Crystals that contain nickel compared by Fermi velocities

Using VASP at the r2SCAN+rVV10 level, we have calculated the Fermi velocities of 6 crystals that contain nickel, and the table below sets them side by side. The crystal structures used here had been relaxed beforehand with LDA. We should add that the mean atomic mass does not come from the calculations, since it is fixed by the chemical formula alone.

```
crystal,mean atomic mass (u),mean Fermi velocity (×10⁵ m/s)
NiCu (C2/m),61.12,2.510
FeNi3 (Cu3Au type),57.98,3.896
MnNiAg2 (P4/mmm),82.34,4.525
MnZn2Ni (P4/mmm),61.10,4.647
NiPd (R-3m),82.56,4.717
MnAl2Ni (P4/mmm),41.90,4.832
```

Within this set of crystals, the mean atomic mass and the Fermi velocity vary without any clear connection between them.